The table below lists the density of states near the Fermi level, maximum shift of a host atom and outward shift of the neighbours of 8 point defects in crystals that contain zinc, all calculated with PBE in the unnamed code.

```
crystal   crystal structure                                                       defect  DOS within 0.4 eV of the Fermi level (states/eV per atom)  max. shift of a host atom (Å)  mean outward shift of neighbours (Å)
ZnSiSb2                 R3m  Si-on-Sb antisite (next to 1 Si and 3 Zn), cell of 28 atoms                                                       0.25                           0.23                                -0.214
Mg2ZnAg             Heusler                          Mg-on-Ag antisite, cell of 32 atoms                                                       0.30                           0.09                                 0.091
ZnNiCu2              P4/mmm                          Zn-on-Ni antisite, cell of 32 atoms                                                       0.35                           0.06                                 0.031
Mg6Zn2BN             P4/mmm                                 Zn vacancy, cell of 39 atoms                                                       0.38                           0.16                                 0.098
MnZnPd4              P2_1/m   Pd vacancy (next to 1 Mn, 8 Pd and 4 Zn), cell of 23 atoms                                                       0.43                           0.18                                -0.043
ZnPb              CsCl type                          Zn-on-Pb antisite, cell of 32 atoms                                                       0.44                           0.94                                -0.422
ZnFeNiO4               Imma    O vacancy (next to 1 Fe, 2 Ni and 1 Zn), cell of 27 atoms                                                       0.48                           0.10                                 0.005
La4Mg3Zn              Im-3m                                 La vacancy, cell of 31 atoms                                                       1.06                           0.20                                -0.120
```

Of all the entries, the Zn-on-Pb antisite in ZnPb shows the smallest outward shift of the neighbours and the Zn vacancy in Mg6Zn2BN the largest, with values of -0.422 Å and 0.098 Å respectively. Crystals with a larger maximum shift of a host atom tend to have a smaller outward shift of the neighbours, although the relation is not strict. A case that does not fit is that of the Zn vacancy in Mg6Zn2BN and the Zn-on-Ni antisite in ZnNiCu2. The maximum shift of a host atom is 0.16 Å for the Zn vacancy in Mg6Zn2BN and 0.06 Å for the Zn-on-Ni antisite in ZnNiCu2, and the outward shift of the neighbours is 0.098 Å and 0.031 Å, so the crystal with the larger maximum shift of a host atom here has the larger outward shift of the neighbours. The 3 crystals that contain magnesium have a mean outward shift of the neighbours of 0.023 Å, compared with -0.129 Å for the others.